# Calculated values: band gap, mean nearest-neighbour distance and ionisation energy of films with (010) faces that contain nitrogen

For 14 films with (010) faces that contain nitrogen, the table gives the band gap, mean nearest-neighbour distance and ionisation energy as calculated with r2SCAN in VASP 6.6.1.

| crystal | crystal structure | film | band gap (eV) | mean nearest-neighbour distance (Å) | ionisation energy (eV) |
|---|---|---|---|---|---|
| GeSnN2(010) | Ima2 | 3.8 Å | 1.200 | 1.862 | 5.15 |
| Sc3In2N5(010) | Immm | 6.8 Å | 1.631 | 2.241 | 4.08 |
| KCSN(010) | Pbcm | 16.4 Å | 4.631 | 1.720 | 6.19 |
| Al2AsN(010) | Cm | 8.9 Å | 0.861 | 1.999 | 4.58 |
| SiGeN2O(010) | Cc | 11.3 Å | 2.930 | 1.681 | 6.83 |
| B4PN3(010) | Cm | 4.1 Å | 0.465 | 1.559 | 6.04 |
| Sc4AlN5(010) | Immm | 6.7 Å | 0.858 | 2.160 | 3.80 |
| Na3PN2O6(010) | Imm2 | 10.5 Å | 2.805 | 1.602 | 5.60 |
| GaAlN2(010) | Cm | 4.7 Å | 2.026 | 1.839 | 5.64 |
| Al3InN4(010) | Cm | 4.8 Å | 1.473 | 1.857 | 5.36 |
| Sc3AlN4(010) | C2/m | 4.6 Å | 0.664 | 2.016 | 3.67 |
| MgSiN2(010) | Pna2_1 | 9.7 Å | 3.470 | 1.786 | 5.67 |
| Al2GaInN4(010) | Cm | 6.5 Å | 1.945 | 1.872 | 5.69 |
| InAlN2(010) | Cm | 8.3 Å | 1.397 | 1.916 | 5.44 |

- Where the mean nearest-neighbour distance is larger, the ionisation energy is mostly lower.
- Al2GaInN4(010) runs against this tendency: its mean nearest-neighbour distance is larger than that of Na3PN2O6(010) (1.872 Å vs. 1.602 Å), but its ionisation energy is higher (5.69 eV vs. 5.60 eV).
- Sc3In2N5(010) and Sc3AlN4(010) also run counter to the trend, with mean nearest-neighbour distance values of 2.241 Å and 2.016 Å but ionisation energy values of 4.08 eV and 3.67 eV, respectively, i.e., a larger mean nearest-neighbour distance but a higher ionisation energy for Sc3In2N5(010).
- Of all entries, Sc3In2N5(010) has the largest mean nearest-neighbour distance and B4PN3(010) the smallest mean nearest-neighbour distance, with 2.241 Å and 1.559 Å.